**Films with (010) faces: calculated minimum direct gap, ionisation energy and electron affinity**

The table below contains 10 films with (010) faces, together with their minimum direct gap, ionisation energy and electron affinity as calculated in GPAW with RPBE. All calculations use crystal structures that had previously been relaxed with PBE.

```
crystal,crystal structure,film,minimum direct gap (eV),ionisation energy (eV),electron affinity (eV)
Ge2Sn2Te3Se(010),Cm,8.6 Å,0.9,4.40,3.7
ZrHfO4(010),Pmmn,5.4 Å,2.6,4.73,2.1
SiO2(010),Cc,13.2 Å,1.7,6.07,4.3
Ge3TeSeS(010),Cm,8.0 Å,1.1,4.88,3.9
Al5GaAs4P2(010),Cm,12.0 Å,1.6,5.14,4.0
Al2Ga2AsP3(010),Cm,7.8 Å,1.9,5.55,3.8
Ga3AsP2(010),Imm2,17.8 Å,1.3,5.06,4.0
ZnSiN2(010),Pna2_1,9.5 Å,2.7,5.94,3.5
HfO2(010),P2_1/c,7.8 Å,1.8,3.64,1.9
SnSiO4(010),Cmmm,13.0 Å,1.5,7.13,5.7
```

The ionisation energy broadly follows the electron affinity: where the electron affinity is larger, the ionisation energy is mostly higher too. One exception concerns Ge3TeSeS(010) and ZnSiN2(010). The electron affinity is larger for Ge3TeSeS(010) (3.9 eV) than for ZnSiN2(010) (3.5 eV), while the ionisation energy of Ge3TeSeS(010), at 4.88 eV, is lower than that of ZnSiN2(010), at 5.94 eV. The ionisation energy is highest for SnSiO4(010), at 7.13 eV, and lowest for HfO2(010), at 3.64 eV. The 3 crystals that contain silicon have a mean ionisation energy of 6.38 eV, while the others have a mean of 4.77 eV.